**Values of band gap, effective electron mass and density for crystals that contain arsenic**

The 17 crystals that contain arsenic below are listed with their band gap, effective electron mass and density, computed by SCAN in VASP.

| crystal | structure | band gap (eV) | electron mass (mₑ) | density (g/cm³) |
|---|---|---|---|---|
| In2AsP | Pmn2_1 | 0.44 | 0.036 | 5.20 |
| Al3SbAs2 | P3m1 | 0.98 | 0.330 | 3.92 |
| Mg4AsCl5 | P-62m | 3.17 | 0.323 | 2.35 |
| GaIn4AsP4 | Imm2 | 0.80 | 0.063 | 4.85 |
| AlInAsP | P3m1 | 1.24 | 0.113 | 4.27 |
| AlAuAsCl | R3m | 1.20 | 0.264 | 5.62 |
| AlAs | zinc blende | 1.75 | 0.313 | 3.71 |
| B5As4P | R3m | 1.34 | 0.299 | 4.83 |
| Al4SbAs3 | P-43m | 1.01 | 0.190 | 3.87 |
| NaAsCO | R3m | 3.10 | 0.640 | 1.79 |
| ZnBeSn2As4 | I-42m | 0.31 | 0.121 | 5.37 |
| MgCdGe2As4 | I-4 | 0.58 | 0.051 | 4.86 |
| Mg4AsBr3Cl2 | P-62m | 2.65 | 0.292 | 3.06 |
| K2Be2SbAs | P-6m2 | 0.76 | 0.466 | 3.22 |
| AlAuAsI | R3m | 1.36 | 0.150 | 6.48 |
| Li6AsP | P-6m2 | 1.04 | 0.307 | 2.01 |
| Mg4AsBr5 | P-62m | 2.40 | 0.270 | 3.32 |

No crystal in the table exceeds NaAsCO in effective electron mass (0.640 mₑ), and none falls below In2AsP (0.036 mₑ). A higher density mostly goes with a smaller effective electron mass in these crystals. A deviation: Al3SbAs2 has density 3.92 g/cm³ and effective electron mass 0.330 mₑ, while Mg4AsBr3Cl2 has density 3.06 g/cm³ and effective electron mass 0.292 mₑ. Although the density of Al3SbAs2 is higher, its effective electron mass is larger. Pair with matching density but differing effective electron mass: B5As4P (4.83 g/cm³, 0.299 mₑ) and MgCdGe2As4 (4.86 g/cm³, 0.051 mₑ). Crystals that contain indium (3 in the table) average 0.071 mₑ in effective electron mass, against 0.287 mₑ for the others.